Let's look at 9 crystals of two elements. We use UPET with PET-OMat-S to calculate their formation energy and mean nearest-neighbour distance, and the table sums them up.

| crystal | formation energy (eV/atom) | mean nearest-neighbour distance (Å) |
|---|---|---|
| W3N (P6_322) | -0.061 | 2.11 |
| NiAs (zinc blende) | 0.054 | 2.29 |
| Si5Ge7 (R3) | 0.025 | 2.41 |
| Co4W (I4/m) | 0.033 | 2.47 |
| ZnNi (CsCl type) | -0.244 | 2.50 |
| TaFe (Cmmm) | 0.051 | 2.56 |
| CrSe (NiAs type) | -0.278 | 2.69 |
| Ag2Mo5 (Fmmm) | 0.291 | 2.70 |
| Pt3As (I4/mmm) | -0.037 | 2.71 |

If we scan the formation energy column, Ag2Mo5 comes out on top and CrSe ends up at the bottom. Mean nearest-neighbour distance goes up and down with no clear relation to formation energy in these crystals.